Results for zinc vacancies in crystals that contain oxygen: outward shift of the neighbours, defect formation energy and maximum shift of a host atom

For 7 zinc vacancies in crystals that contain oxygen, the outward shift of the neighbours, defect formation energy and maximum shift of a host atom were calculated with SevenNet-l3i5, using SevenNet, and the results are collected in the table.

| crystal | crystal structure | defect | mean outward shift of neighbours (Å) | defect formation energy (eV) | max. shift of a host atom (Å) |
|---|---|---|---|---|---|
| Mg2ZnCdO4 | P4mm | Zn vacancy, cell of 31 atoms | 0.15 | 3.2 | 0.16 |
| MgZn7O8 | P3m1 | Zn vacancy (site 6 of 7), cell of 47 atoms | 0.39 | 4.9 | 0.64 |
| Zn5CdO6 | R3 | Zn vacancy (site 1 of 3), cell of 23 atoms | 0.29 | 5.2 | 0.53 |
| MgZn5O6 | P3m1 | Zn vacancy (site 5 of 5), cell of 35 atoms | 0.38 | 5.2 | 0.40 |
| HfZn2O4 | spinel | Zn vacancy, cell of 27 atoms | 0.21 | 5.2 | 0.33 |
| MgZn3O4 | Amm2 | Zn vacancy (site 1 of 2), cell of 31 atoms | 0.23 | 5.4 | 0.26 |
| MgZnO2 | P3m1 | Zn vacancy (site 1 of 2), cell of 31 atoms | 0.24 | 5.4 | 0.43 |

Of all crystals in the table, the Zn vacancy in MgZn7O8 has the largest maximum shift of a host atom, at 0.64 Å, and the Zn vacancy in Mg2ZnCdO4 the smallest, at 0.16 Å. Crystals with a larger outward shift of the neighbours tend to have a larger maximum shift of a host atom as well. The Zn vacancy in MgZn5O6 and the Zn vacancy in Zn5CdO6 go against this tendency: the Zn vacancy in MgZn5O6 has the larger outward shift of the neighbours (0.38 Å against 0.29 Å), yet its maximum shift of a host atom is smaller, 0.40 Å against 0.53 Å. Each defect is taken as neutral, and any atom added or removed is exchanged with the pure element.